## Calculated gap between filled and empty levels and maximum atomic spin moment for point defects in crystals that contain oxygen

The unnamed code was used with RS-DDH for all entries. The table holds gap between filled and empty levels and maximum atomic spin moment. It covers 9 point defects in crystals that contain oxygen. A separate method was used for the structures. They were relaxed with r2SCAN first.

```
crystal   crystal structure                      defect  gap between filled and empty levels (eV)  max. spin moment of an atom (μB)
CaGa2O4              spinel  Na-doped, cell of 28 atoms                                       0.0                             0.249
Y3TaO7                 Cmcm  Hf-doped, cell of 44 atoms                                       0.0                             0.274
ScVO4                I4_1/a  Pb-doped, cell of 24 atoms                                       0.3                             0.275
SiO2               P4_12_12                    6.25% Au                                       3.4                             0.349
Sr2Ti3O8               C2/m  In-doped, cell of 26 atoms                                       2.7                             0.498
MgTi2O5                Cmcm  Cu-doped, cell of 48 atoms                                       4.1                             0.771
MoO3                 P2_1/c  Lu-doped, cell of 32 atoms                                       1.9                             0.855
Ni2SiO4              spinel  As-doped, cell of 56 atoms                                       1.5                             1.722
LaAlO3                 R-3c  Mo-doped, cell of 40 atoms                                       3.6                             1.775
```

A larger gap between filled and empty levels mostly goes with a larger maximum atomic spin moment. The link is not strict. Not every pair fits. SiO2 with 6.25% Au has the larger gap between filled and empty levels, 3.4 eV compared with 1.5 eV for As-doped Ni2SiO4. Its maximum atomic spin moment, 0.349 μB, is smaller than the 1.722 μB of As-doped Ni2SiO4.